Films that contain zinc: band gap and electron affinity

For 6 films that contain zinc, the band gap and electron affinity were calculated with r2SCAN+D3(BJ) using the unnamed code. The results are collected in the following table. All calculations start from geometries relaxed with PBEsol.

| crystal | crystal structure | film | band gap (eV) | electron affinity (eV) |
|---|---|---|---|---|
| ZnTe(110) | zinc blende | 15.0 Å | 2.19 | 3.18 |
| MgZn2Te3(100) | – | 11 Å, Te at the surface | 2.35 | 3.27 |
| Mg5Zn10Te9Se6(100) | – | 11 Å, Se at the surface | 2.12 | 3.58 |
| Mg5Zn10Te9S6(100) | – | 11 Å, S at the surface | 1.89 | 3.73 |
| MgZnCdO3(010) | Cm | 5.0 Å | 1.91 | 3.80 |
| Zn5Se2S3(100) | C2 | 17.3 Å | 1.80 | 4.15 |

Of the crystals in the table, Zn5Se2S3(100) has the largest electron affinity (4.15 eV) and ZnTe(110) the smallest (3.18 eV). The band gap and the electron affinity tend to move in opposite directions: where the band gap is larger, the electron affinity is mostly smaller. Comparing MgZn2Te3(100) with ZnTe(110) gives a counterexample. The band gap is larger for MgZn2Te3(100) (2.35 eV against 2.19 eV), while the electron affinity is larger (3.27 eV against 3.18 eV).